Band gaps of crystals that contain tellurium

Collected here are 11 crystals that contain tellurium together with their band gaps, as calculated in VASP 6.6.1 with rSCAN. All structures had been relaxed with PBE before the properties were calculated with a different method. The column with the mean atomic mass comes from the formula of each crystal, not from the calculations.

| crystal | structure | mean atomic mass (u) | band gap (eV) |
|---|---|---|---|
| HgPbTe2 | R-3m | 166 | 0.00 |
| Hg4Te2SeS | P2/m | 146 | 0.00 |
| Pb4TeS3 | Cc | 132 | 0.82 |
| Pb4TeS3 | C2/m | 132 | 0.84 |
| Ba2Te3 | I4_1md | 131 | 0.28 |
| Pb2Te2SeS | C2/m | 130 | 0.00 |
| NbSnTe2Se2 | P2/m | 104 | 0.00 |
| Mn2InCuTe4 | I-42m | 100 | 1.10 |
| MgZn5Te6 | Cm | 93 | 1.66 |
| MgZn4Te4Se | Imm2 | 88 | 1.66 |
| WMo2TeO12 | I4mm | 43 | 1.31 |

Crystals with a larger band gap tend to have a lower mean atomic mass. One exception is Pb4TeS3 (Cc), which has a larger band gap than NbSnTe2Se2 (0.82 eV against 0.00 eV) but a higher mean atomic mass (132 u against 104 u).